Calculations with PET-MAD-S 1.6 in UPET provide the elastic constant C33, volume per atom and elastic constant C13 of the 9 crystals that contain copper compiled below. Not all of these crystals are necessarily accessible. Calculations of this kind do not decide the question, and some crystals exist only on paper.

```
crystal,C33 (GPa),volume per atom (Å³),C13 (GPa)
LiCuF2 (P6_3/mmc),170,9.4,70.25
TiAl2Cu (P3m1),210,15.1,56.67
NbCu (I4_1/amd),238,15.1,95.16
InCu2Ag (P3m1),173,15.4,66.25
Zr2CuAuSi4 (P-4m2),167,16.3,85.29
CuAgSn (I4/mmm),141,18.4,68.99
TaCu3S4 (I-42m),100,18.6,73.35
Ba2Cu2AsP (P-6m2),92,24.2,35.54
RbGaCuAs2 (P-4m2),79,26.5,22.73
```

The elastic constant C33 ranges from 79 GPa for RbGaCuAs2 to 238 GPa for NbCu. For the majority of entries, a larger volume per atom is accompanied by a lower elastic constant C33. TiAl2Cu and LiCuF2 run counter to this trend. The volume per atom is 15.1 Å³ for TiAl2Cu and 9.4 Å³ for LiCuF2, whereas the elastic constant C33 is 210 GPa and 170 GPa, so that the elastic constant C33 of TiAl2Cu is higher despite its larger volume per atom.